Calculated densities of states near the Fermi level of crystals that contain tantalum

For 15 crystals that contain tantalum we calculated the densities of states near the Fermi level with r2SCAN+SOC, running the unnamed code, and the results are summarised below. The crystal structures had been relaxed beforehand with r2SCAN. The mean atomic mass is not a calculated result but follows from the formula.

```
crystal    structure  DOS within 0.2 eV of the Fermi level (states/eV per atom)  mean atomic mass (u)
Ta6Nb            R-3                                                       1.33                 168.4
Ta2I            C2/m                                                       0.83                 162.9
Ta8Pt         I4/mmm                                                       0.70                 182.5
TiTaC            R3m                                                       0.65                  80.3
Ta2F            Fmmm                                                       0.54                 127.0
Ta3Sb2          R-3m                                                       0.47                 157.3
TiTaNb2N4       P4mm                                                       0.43                  58.8
Zr2TaGe2      P4/mbm                                                       0.40                 101.7
HfTaNb2N4       P4mm                                                       0.39                  75.2
TaNb3C4         R-3m                                                       0.35                  63.5
TiTaNb2C4       P4mm                                                       0.33                  57.8
Ta2AlC      P6_3/mmc                                                       0.33                 100.2
TaAl5Rh4      P4/mmm                                                       0.29                  72.8
ZrTa2C3        P-3m1                                                       0.27                  81.5
TaW2Si6         C2/m                                                       0.23                  79.7
```

Ta6Nb has the highest density of states near the Fermi level in the table (1.33 states/eV per atom), and TaW2Si6 the lowest density of states near the Fermi level (0.23 states/eV per atom). The density of states near the Fermi level generally follows the mean atomic mass: where one is higher, the other is usually higher. Compare ZrTa2C3 and TiTaNb2N4: 81.5 u against 58.8 u for the mean atomic mass, but 0.27 states/eV per atom against 0.43 states/eV per atom for the density of states near the Fermi level, so the density of states near the Fermi level of ZrTa2C3 is lower despite its higher mean atomic mass. Likewise, TaW2Si6 has a higher mean atomic mass than TiTaNb2C4 (79.7 u and 57.8 u respectively), although the density of states near the Fermi level of TaW2Si6, 0.23 states/eV per atom, is lower than that of TiTaNb2C4, 0.33 states/eV per atom.